Computed work function, density of states near the Fermi level, mean nearest-neighbour distance and band gap for films that contain hafnium

The following table summarizes the work function, density of states near the Fermi level, mean nearest-neighbour distance and band gap calculated for 6 films that contain hafnium, where every calculation used r2SCAN+D3(BJ) in the unnamed code.

```
crystal,crystal structure,film,work function (eV),DOS within 0.2 eV of the Fermi level (states/eV per atom),mean nearest-neighbour distance (Å),band gap (eV)
HfCd(110),P4/nmm,4.3 Å,3.8,0.96,2.986,0.0
HfTaNbC3(010),Imm2,11.2 Å,3.3,0.38,2.186,0.0
HfAl2(10-10),P6_3/mmc,4.5 Å,3.9,0.72,2.699,0.0
Hf4N3(100),I4/mmm,11.2 Å,2.8,0.42,2.207,0.0
HfP(11-20),P6_3/mmc,9.1 Å,3.9,0.46,2.507,0.0
HfRh3(111),Cu3Au type,11.2 Å,4.5,0.92,2.706,0.0
```

Every crystal occupies the same position in the order by mean nearest-neighbour distance as in the order by density of states near the Fermi level. The mean nearest-neighbour distance ranges from 2.186 Å for HfTaNbC3(010) to 2.986 Å for HfCd(110).